Listed below are the mean nearest-neighbour distance, density and formation energy of 11 crystals of three elements. The numbers come from calculations with PBE as the method and CP2K 2026.2 as the code. The mean atomic mass in the table is not a calculated result but follows directly from the formula.

```
crystal            mean nearest-neighbour distance (Å)  density (g/cm³)  mean atomic mass (u)  formation energy (eV/atom)
LaIr3Si2 (P6/mmm)                               2.6002           12.501                128.62                     -0.8517
AlAuO2 (P6_3/mmc)                               1.9906            9.241                 63.99                     -1.8676
Zr4Co7Ge6 (Im-3m)                               2.5289            8.167                 71.37                     -0.5439
LaNbO4 (P-4m2)                                  2.1685            6.325                 49.30                     -2.7405
Ge3SnO8 (Pmmm)                                  1.9369            6.044                 38.72                     -1.4223
Y4Te2Se (R-3m)                                  3.0088            5.622                 98.54                     -1.2501
Zr3HfSe8 (C222)                                 2.6697            5.525                 90.33                     -1.2059
Cd2TeSe (P-4m2)                                 2.7579            5.365                107.85                     -0.5322
Ga4SbAs3 (Cm)                                   2.5155            5.082                 78.18                     -0.2954
ZrSiGe2 (P-4m2)                                 2.5057            4.284                 66.14                      0.3279
Si6Ge9Sn (P3m1)                                 2.4500            4.206                 58.81                      0.0643
```

Crystals with a higher formation energy tend to have a lower density. LaIr3Si2 and LaNbO4 go against this tendency: LaIr3Si2 has the higher formation energy (-0.8517 eV/atom against -2.7405 eV/atom), yet its density is higher, 12.501 g/cm³ against 6.325 g/cm³.